We calculated minimum direct gap, density and mean nearest-neighbour distance for 9 crystals that contain oxygen. The method was LDA. The program was GPAW. The results are listed below.

| crystal | structure | minimum direct gap (eV) | density (g/cm³) | mean nearest-neighbour distance (Å) |
|---|---|---|---|---|
| TiWO5 | I4mm | 0.6 | 4.4 | 1.82 |
| SiGe3O8 | R-3 | 1.9 | 6.3 | 1.84 |
| Hf3TiO8 | Pmm2 | 2.8 | 8.4 | 2.00 |
| KNbO3 | cubic perovskite | 2.2 | 4.9 | 2.13 |
| BaZr2PbO6 | Amm2 | 3.7 | 7.3 | 2.13 |
| CsAlO2 | Fd-3m | 4.5 | 4.9 | 2.14 |
| NaTlO2 | R-3m | 0.9 | 8.4 | 2.31 |
| CeO2 | fluorite | 2.1 | 7.4 | 2.32 |
| CsKO | half-Heusler | 2.5 | 4.4 | 2.85 |

The densities and the mean nearest-neighbour distances in this table are not clearly related.